For this exercise we take 8 point defects in crystals that contain phosphorus and tabulate their maximum gap near the Fermi level and maximum atomic spin moment, values that were calculated with WC using GPAW. The calculations were done on structures relaxed beforehand with a separate method, PBEsol.

| crystal | crystal structure | defect | max. gap near the Fermi level (eV) | max. spin moment of an atom (μB) |
|---|---|---|---|---|
| Al3Ga3As4P2 | P3m1 | Ti-doped, cell of 36 atoms | 0.29 | 0.6 |
| Li3PSe2S2 | C2 | Li vacancy (site 1 of 2), cell of 31 atoms | 1.77 | 0.2 |
| GaAlP2 | P3m1 | Al vacancy, cell of 35 atoms | 1.33 | 0.2 |
| SnPS3 | – | 25% Tl, sheet | 1.41 | 0.1 |
| Al4GaP5 | Cm | P vacancy (site 2 of 5), cell of 29 atoms | 1.01 | 0.1 |
| AlPO4 | I-4 | Ge-doped, cell of 30 atoms | 5.62 | 0.1 |
| Cd2AsPSe6 | – | Cd vacancy (site 2 of 2), sheet, cell of 29 atoms | 1.18 | 0.0 |
| Ga2AsP | R3m | Ga-on-P antisite (site 1 of 2), cell of 32 atoms | 0.32 | 0.0 |

In this set of crystals, knowing the maximum gap near the Fermi level tells us little about the maximum atomic spin moment. For the 4 crystals that contain gallium, the maximum gap near the Fermi level averages 0.74 eV, whereas the remaining crystals have a mean of 2.50 eV.